Calculated distance to the site's neighbours and maximum gap near the Fermi level for point defects in crystals that contain gallium

Below are 13 point defects in crystals that contain gallium with their distance to the site's neighbours and maximum gap near the Fermi level, all computed at the r2SCAN level using VASP 6.6.1.

```
crystal,crystal structure,defect,mean distance to neighbours (Å),max. gap near the Fermi level (eV)
ScGaN2,P3m1,"Si-doped, cell of 36 atoms",1.800,2.381
Ga4GeO8,C2/m,"Al-doped, cell of 26 atoms",1.927,3.146
Ga3InN4,P3m1,8.33% Sn,2.092,0.597
GaIn5N6,P31m,"Mg-doped, cell of 36 atoms",2.124,0.518
Ga2InAs3,P3m1,"C-doped, cell of 36 atoms",2.140,0.381
GaAl3N4,Pm,"Cd-doped, cell of 32 atoms",2.190,3.161
LiGa2CuSe4,I-4,"Si-doped, cell of 32 atoms",2.448,1.059
Ga3As2P,Cm,5.56% Cd,2.558,1.059
LiGaSe2,I-42d,"Mg-doped, cell of 32 atoms",2.570,2.447
GaInP2,Cm,25% Sn,2.583,0.841
GaIn3P4,R3m,6.25% Se,2.662,0.691
GaSb,zinc blende,"V-doped, cell of 32 atoms",2.674,0.532
GaIn3Se3S,–,"8.33% Pb, sheet",2.850,1.156
```

In this set, the distance to the site's neighbours is largest for GaIn3Se3S with 8.33% Pb (2.850 Å) and smallest for Si-doped ScGaN2 (1.800 Å). No clear link between maximum gap near the Fermi level and distance to the site's neighbours appears in these data. Taken as a group, the 4 crystals that contain nitrogen have a mean distance to the site's neighbours of 2.051 Å, while the others have one of 2.490 Å.